# Table of density and mean nearest-neighbour distance for crystals of two elements

For 10 crystals of two elements, the density and mean nearest-neighbour distance were calculated with MACE-MPA-0, using MACE 0.3.16. The results are given in the table below. The mean atomic mass is not a result of the calculations, but follows directly from the formula.

| crystal | density (g/cm³) | mean atomic mass (u) | mean nearest-neighbour distance (Å) |
|---|---|---|---|
| Ge3P4 (P31c) | 3.7 | 48.8 | 2.3407 |
| Au2S (Pn-3m) | 9.4 | 142.0 | 2.3048 |
| Cu3Si (P-6m2) | 7.4 | 54.7 | 2.5141 |
| Al7Cu (C2/m) | 3.3 | 31.6 | 2.7769 |
| AlAg (P4/mmm) | 6.7 | 67.4 | 2.8586 |
| Ru3Mo (P-6m2) | 11.6 | 99.8 | 2.6851 |
| Si9Ge5 (C2) | 3.4 | 44.0 | 2.3900 |
| WMo (R-3m) | 14.2 | 139.9 | 2.7111 |
| Zr3Si (P4_2/n) | 6.1 | 75.4 | 2.7580 |
| CuAu (CsCl type) | 14.3 | 130.3 | 2.6983 |

Among these crystals, the mean nearest-neighbour distance of AlAg is the largest, at 2.8586 Å. That of Au2S is the smallest, at 2.3048 Å. In this set of crystals, the mean nearest-neighbour distance does not follow the mean atomic mass in any recognizable way.